Calculations with PBE in Quantum ESPRESSO supply the ionisation energy, surface energy, electron affinity and mean nearest-neighbour distance of the 9 films with (100) faces that contain sulfur shown below.

```json
[
  {"crystal": "PdPtS2(100)", "crystal structure": "P2/m", "film": "21.4 Å", "ionisation energy (eV)": 5.43, "surface energy (J/m²)": 0.560, "electron affinity (eV)": 5.39, "mean nearest-neighbour distance (Å)": 2.32},
  {"crystal": "MnCdS2(100)", "crystal structure": "Pmn2_1", "film": "6.1 Å", "ionisation energy (eV)": 4.88, "surface energy (J/m²)": 0.404, "electron affinity (eV)": 4.25, "mean nearest-neighbour distance (Å)": 2.40},
  {"crystal": "Cd3TeSeS(100)", "crystal structure": "Imm2", "film": "6.6 Å", "ionisation energy (eV)": 5.37, "surface energy (J/m²)": 0.273, "electron affinity (eV)": 4.17, "mean nearest-neighbour distance (Å)": 2.62},
  {"crystal": "Cd3Te2S(100)", "crystal structure": "I-4m2", "film": "6.8 Å", "ionisation energy (eV)": 5.29, "surface energy (J/m²)": 0.240, "electron affinity (eV)": 4.11, "mean nearest-neighbour distance (Å)": 2.68},
  {"crystal": "Pb5SeS4(100)", "crystal structure": "C2/m", "film": "6.2 Å", "ionisation energy (eV)": 4.67, "surface energy (J/m²)": 0.412, "electron affinity (eV)": 3.94, "mean nearest-neighbour distance (Å)": 2.74},
  {"crystal": "Cd3Se2S(100)", "crystal structure": "I-4m2", "film": "4.3 Å", "ionisation energy (eV)": 5.78, "surface energy (J/m²)": 0.236, "electron affinity (eV)": 3.88, "mean nearest-neighbour distance (Å)": 2.54},
  {"crystal": "Zn4CdS5(100)", "crystal structure": "I-4m2", "film": "3.9 Å", "ionisation energy (eV)": 5.94, "surface energy (J/m²)": 0.304, "electron affinity (eV)": 3.53, "mean nearest-neighbour distance (Å)": 2.29},
  {"crystal": "Pb6SeS5(100)", "crystal structure": "C2/m", "film": "12.8 Å", "ionisation energy (eV)": 4.53, "surface energy (J/m²)": 0.287, "electron affinity (eV)": 3.39, "mean nearest-neighbour distance (Å)": 2.79},
  {"crystal": "Zn5Se3S2(100)", "crystal structure": "I-4m2", "film": "4.0 Å", "ionisation energy (eV)": 5.83, "surface energy (J/m²)": 0.259, "electron affinity (eV)": 3.38, "mean nearest-neighbour distance (Å)": 2.33}
]
```

The values of mean nearest-neighbour distance lie between 2.29 Å, found for Zn4CdS5(100), and 2.79 Å, found for Pb6SeS5(100). In general, a higher ionisation energy is accompanied by a smaller mean nearest-neighbour distance, though the relation is not strict. Compare Cd3TeSeS(100) and MnCdS2(100): the ionisation energy is higher for Cd3TeSeS(100) (5.37 eV against 4.88 eV), whereas the mean nearest-neighbour distance of Cd3TeSeS(100) is larger (2.62 Å against 2.40 Å). This does not follow the tendency.